What follows is a table of bulk modulus, transverse speed of sound and minimum optical phonon frequency for 8 crystals of space group P4/mmm, all of it calculated with PET-OMAD-S in UPET 0.3.1.

| crystal | bulk modulus (GPa) | transverse speed of sound (km/s) | min. optical phonon at Γ (cm⁻¹) |
|---|---|---|---|
| AlMoN2 | 312.9 | 3.855 | 144.0 |
| GaPt6Pb | 193.8 | 1.651 | 58.0 |
| TaAl3 | 107.0 | 2.305 | 76.2 |
| Zr3Pd5 | 148.8 | 2.031 | 57.9 |
| CaCdO2 | 122.8 | 3.311 | 126.9 |
| Al5Ag3 | 93.2 | 1.979 | 41.7 |
| Hf2CN | 246.5 | 3.561 | 150.4 |
| TiGa2Ag | 106.6 | 2.317 | 108.6 |

- The highest transverse speed of sound in the table belongs to AlMoN2, at 3.855 km/s, and the lowest to GaPt6Pb, at 1.651 km/s.
- The minimum optical phonon frequency and the transverse speed of sound largely move in step: the higher the one, the higher the other, as a rule.
- The rule does not hold for GaPt6Pb compared with Zr3Pd5. Its minimum optical phonon frequency is higher (58.0 cm⁻¹ versus 57.9 cm⁻¹), but its transverse speed of sound is lower (1.651 km/s versus 2.031 km/s).